Density of states near the Fermi level and Debye temperature of crystals that contain molybdenum

Here we look at 15 crystals that contain molybdenum. Their density of states near the Fermi level and Debye temperature were calculated in the unnamed code with r2SCAN, and the table below shows the results. Calculations of this kind do not show whether all of these crystals can actually be made, and some of them exist only on paper.

| crystal | structure | DOS within 0.2 eV of the Fermi level (states/eV per atom) | elastic Debye temperature (K) |
|---|---|---|---|
| NbMo2CN2 | P-6m2 | 0.28 | 797.4 |
| MoB | I4_1/amd | 0.31 | 764.4 |
| NbMoN2 | Imm2 | 0.36 | 749.6 |
| TaW2MoC4 | Pmm2 | 0.34 | 629.9 |
| TiAl2Mo3C2 | P3m1 | 0.36 | 617.9 |
| NbMoSiC | P-6m2 | 0.39 | 560.9 |
| TaVMoC2 | R3m | 0.61 | 554.6 |
| Al5CuWMo | P4/mmm | 0.09 | 553.2 |
| TiMoC | I4_1md | 0.62 | 473.4 |
| Mo2SbP | P-6m2 | 0.55 | 453.6 |
| Zr2Mo2CN | I-4m2 | 0.76 | 422.1 |
| Nb5WMo4 | P4/mmm | 0.63 | 362.3 |
| Nb2Mo | P-3m1 | 0.87 | 319.0 |
| TaNbMo | P3m1 | 0.89 | 289.4 |
| Ta4NbMo | C2/m | 0.99 | 276.9 |

The Debye temperature is highest for NbMo2CN2, at 797.4 K, and lowest for Ta4NbMo, at 276.9 K. If you plot the Debye temperature against the density of states near the Fermi level, most points follow a falling trend, so a higher density of states near the Fermi level usually means a lower Debye temperature. Not every pair follows the trend. Compare NbMoN2 and Al5CuWMo: the density of states near the Fermi level is 0.36 states/eV per atom for NbMoN2 and 0.09 states/eV per atom for Al5CuWMo, while the Debye temperature is 749.6 K and 553.2 K, so here the Debye temperature is higher for the crystal whose density of states near the Fermi level is higher. For the 3 crystals in the table that contain nitrogen, the Debye temperature averages 656.4 K. The other crystals have a mean Debye temperature of 488.0 K.